## A table of density, formation energy, density of states near the Fermi level and mean nearest-neighbour distance for crystals of space group P3m1

Below are the density, formation energy, density of states near the Fermi level and mean nearest-neighbour distance of 15 crystals of space group P3m1. All values were calculated with PBE in the unnamed plane-wave code. Not all of these crystals are known to be makeable, since some exist only on paper, and calculations of this kind do not settle the question.

| crystal | density (g/cm³) | formation energy (eV/atom) | DOS within 0.2 eV of the Fermi level (states/eV per atom) | mean nearest-neighbour distance (Å) |
|---|---|---|---|---|
| MgCd2SnO4 | 5.5 | −1.328 | 0.071 | 2.15 |
| GaCuS2 | 4.2 | −0.492 | 0.127 | 2.27 |
| Ga2CO | 5.4 | −0.457 | 0.130 | 1.99 |
| SiGe2Pb | 5.8 | 0.259 | 0.151 | 2.53 |
| GaCuSe2 | 5.3 | −0.401 | 0.193 | 2.42 |
| KNaSi7 | 2.4 | 0.228 | 0.218 | 2.64 |
| TaNbN2 | 9.5 | −0.753 | 0.255 | 1.98 |
| CoIrRuSi6 | 6.6 | −0.393 | 0.363 | 2.37 |
| NbCr2CN2 | 7.1 | −0.424 | 0.365 | 2.07 |
| ZrHfNbN3 | 9.7 | −1.452 | 0.367 | 2.25 |
| TaSi3Ge2C2 | 6.0 | 0.194 | 0.369 | 2.15 |
| NiPtSi | 11.3 | −0.533 | 0.395 | 2.34 |
| HgSn2Te2Se | 7.2 | −0.215 | 0.398 | 3.06 |
| InCuO2 | 6.1 | −0.835 | 0.449 | 2.09 |
| AuGe2SbTe5 | 7.2 | −0.043 | 0.643 | 2.95 |

- The density ranges from 2.4 g/cm³ for KNaSi7 to 11.3 g/cm³ for NiPtSi.
- Crystals with a higher density of states near the Fermi level mostly have a higher density as well.
- An exception is InCuO2, whose density of states near the Fermi level of 0.449 states/eV per atom is higher than that of TaNbN2 (0.255 states/eV per atom), while its density, 6.1 g/cm³, is lower than that of TaNbN2, 9.5 g/cm³.
- The tendency also fails for KNaSi7 and MgCd2SnO4. Although KNaSi7 has the higher density of states near the Fermi level, 0.218 states/eV per atom against 0.071 states/eV per atom for MgCd2SnO4, its density of 2.4 g/cm³ is lower than that of MgCd2SnO4, which is 5.5 g/cm³.
- For the 3 crystals that contain niobium, the mean density comes to 8.8 g/cm³. The remaining crystals have a mean of 6.1 g/cm³.
- A similar density of states near the Fermi level does not mean a similar density here: ZrHfNbN3 and TaSi3Ge2C2 have 0.367 states/eV per atom and 0.369 states/eV per atom, but 9.7 g/cm³ and 6.0 g/cm³.